## Crystals that contain selenium and their formation energy, band gap and mean nearest-neighbour distance

Table entries give the formation energy, band gap and mean nearest-neighbour distance for 10 crystals that contain selenium. These values come from r2SCAN+D3(BJ)+SOC calculations carried out in the unnamed code. The column of mean atomic masses is derived from the formula, not from the calculations.

| crystal | structure | formation energy (eV/atom) | band gap (eV) | mean nearest-neighbour distance (Å) | mean atomic mass (u) |
|---|---|---|---|---|---|
| In4TeSeS2 | P3m1 | -0.63 | 0.3 | 2.6359 | 91.2 |
| Mg2TeSe | I-42d | -1.23 | 2.9 | 2.6248 | 63.8 |
| Hf2SeS3 | Cm | -1.80 | 1.1 | 2.5569 | 88.7 |
| MgZnTeSe | Cc | -0.93 | 2.3 | 2.5322 | 74.1 |
| Zn2TeSe | I-42d | -0.66 | 1.6 | 2.4973 | 84.3 |
| CdCu2SnSe4 | I-42m | -0.43 | 0.0 | 2.4564 | 84.3 |
| Al4TeSeS2 | P3m1 | -0.78 | 0.5 | 2.4349 | 47.3 |
| CdCu2SnSe2S2 | Fmm2 | -0.50 | 0.2 | 2.3726 | 72.5 |
| ScSiSe3 | P-31m | -1.22 | 1.4 | 2.3658 | 62.0 |
| CdCu2SnSeS3 | Cm | -0.54 | 0.3 | 2.3535 | 66.7 |

The band gap and the formation energy tend to move in opposite directions. MgZnTeSe and Hf2SeS3 run against this tendency. MgZnTeSe has the larger band gap (2.3 eV against 1.1 eV), yet its formation energy is higher (-0.93 eV/atom against -1.80 eV/atom). The formation energy ranges from -1.80 eV/atom for Hf2SeS3 to -0.43 eV/atom for CdCu2SnSe4. The mean formation energy is -0.49 eV/atom for the 3 crystals that contain cadmium. It is -1.04 eV/atom for all other crystals in the table.